Computed Poisson's ratio, Young's modulus and linear thermal expansion coefficient at 300 K of crystals that contain tin

This table gives the Poisson's ratio, Young's modulus and linear thermal expansion coefficient at 300 K of 17 crystals that contain tin. The values are results of calculations with PET-OMAD-S in UPET 0.3.1.

| crystal | structure | Poisson's ratio | Young's modulus (GPa) | linear thermal expansion at 300 K (×10⁻⁶/K) |
|---|---|---|---|---|
| KSnSb | P6_3mc | 0.26 | 31.84 | 24.95 |
| SnSiO4 | I-4 | 0.18 | 37.65 | 6.46 |
| Si3Sn5 | P-43m | 0.30 | 62.10 | 2.77 |
| Mg8GeSn3 | Pm-3m | 0.24 | 62.23 | 15.63 |
| Li2AuSn | F-43m | 0.33 | 64.36 | 21.07 |
| GeSnSeS | R3m | 0.26 | 65.26 | 20.33 |
| Ge2Sn | I4_1/amd | 0.28 | 69.17 | 4.17 |
| Cd2SnS3 | P-3m1 | 0.32 | 75.59 | 23.21 |
| Si5Sn3 | P-43m | 0.29 | 80.04 | 3.85 |
| Mg8Si3Sn | Pm-3m | 0.21 | 86.33 | 15.76 |
| BeSnAs2 | I-42d | 0.26 | 91.38 | 5.41 |
| V3Sn | Pm-3n | 0.38 | 116.00 | 10.11 |
| Ti2Sn | P6_3/mmc | 0.30 | 138.97 | 13.24 |
| Nb6IrSn | Pm-3 | 0.32 | 187.67 | 7.82 |
| Hf4Ni4Ge3Sn | P-43m | 0.28 | 188.55 | 8.03 |
| Mg2TiSnO6 | R3 | 0.28 | 199.12 | 7.78 |
| SnSiO4 | I4_1/amd | 0.30 | 236.82 | 4.33 |

- Knowing the linear thermal expansion coefficient at 300 K of a crystal in this table does not tell us much about its Young's modulus.
- Among these crystals, the linear thermal expansion coefficient at 300 K of KSnSb is largest, namely 24.95 ×10⁻⁶/K. That of Si3Sn5 is smallest, namely 2.77 ×10⁻⁶/K.
- We may divide the table into two groups. The 5 crystals that contain silicon have a mean linear thermal expansion coefficient at 300 K of 6.63 ×10⁻⁶/K. The others have one of 13.48 ×10⁻⁶/K.